Below are band gaps for 18 crystals that contain nitrogen. They come from calculations with LDA, carried out in Quantum ESPRESSO. Structural relaxation was done beforehand with rev-vdW-DF2. The mean atomic mass is fixed by the formula and is not an output of the calculations.

| crystal | structure | mean atomic mass (u) | band gap (eV) |
|---|---|---|---|
| BSbN2 | P3m1 | 40 | 0.000 |
| Al3B2AsN6 | P3m1 | 22 | 0.000 |
| BSbN2 | P-62m | 40 | 0.000 |
| Ga3B3P2N4 | P3m1 | 30 | 0.000 |
| Co2NF | R3m | 38 | 0.000 |
| B2SbN | P-6m2 | 39 | 0.000 |
| Na4NCl | P-6m2 | 24 | 0.000 |
| Ga2InBN4 | P3m1 | 40 | 1.010 |
| ScGa2BN4 | P3m1 | 31 | 1.859 |
| Al2GaBN4 | Pmm2 | 24 | 1.927 |
| InB2N3 | R-3c | 30 | 1.982 |
| Al5BN6 | P-62m | 19 | 2.221 |
| AlB3N4 | P-6m2 | 14 | 2.233 |
| AlBN2 | P-6m2 | 16 | 2.285 |
| AlBN2 | P-62m | 16 | 2.448 |
| BN | P6_3/mmc | 12 | 3.362 |
| AlB5N6 | P-62m | 14 | 3.684 |
| BN | P-6m2 | 12 | 4.159 |

Crystals with a larger band gap tend to have a lower mean atomic mass, though not in every case. For ScGa2BN4 and Al3B2AsN6 the order is different: ScGa2BN4 has the larger band gap (1.859 eV versus 0.000 eV), while its mean atomic mass (31 u) is higher than that of Al3B2AsN6 (22 u). The 3 crystals that contain antimony have a mean band gap of 0.000 eV, the others one of 1.811 eV.